The volume per atom, elastic constant C33 and estimated Vickers hardness of 11 crystals that contain gallium are given in the table below. None of these values is measured: each was calculated with PET-MAD-S 1.6+D3(BJ) in UPET 0.3.1.

```
crystal     structure  volume per atom (Å³)  C33 (GPa)  estimated Vickers hardness (GPa)
AlGa4Sb5          R3m                 28.55     101.39                                 4
GaInAs2         P-4m2                 25.16      90.46                                 5
Ga4SbAsP2         I-4                 22.43     106.08                                 6
GaAlAs2          P3m1                 22.54     151.14                                 6
AlGa2P3          P3m1                 20.07     168.97                                 7
GaInP2          P-4m2                 22.54     111.26                                 6
AlGa4As5          R3m                 22.47     138.07                                 6
AlGa4As5          I-4                 22.47     105.20                                 6
Ga4InAs5          I-4                 23.48      96.75                                 6
Ga3As2P          P3m1                 21.59     146.58                                 7
Al3GaSbAs3        R3m                 24.10     131.92                                 5
```

In most cases a higher elastic constant C33 goes with a smaller volume per atom. GaAlAs2 and Ga4SbAsP2 are a case where the tendency fails, since GaAlAs2 has the higher elastic constant C33 (151.14 GPa compared with 106.08 GPa) but a volume per atom that is larger (22.54 Å³ compared with 22.43 Å³). The mean elastic constant C33 is 99.49 GPa for the 3 crystals that contain indium and 131.17 GPa for all the others. Of the crystals in the table, AlGa2P3 has the highest elastic constant C33 (168.97 GPa) and GaInAs2 has the lowest elastic constant C33 (90.46 GPa).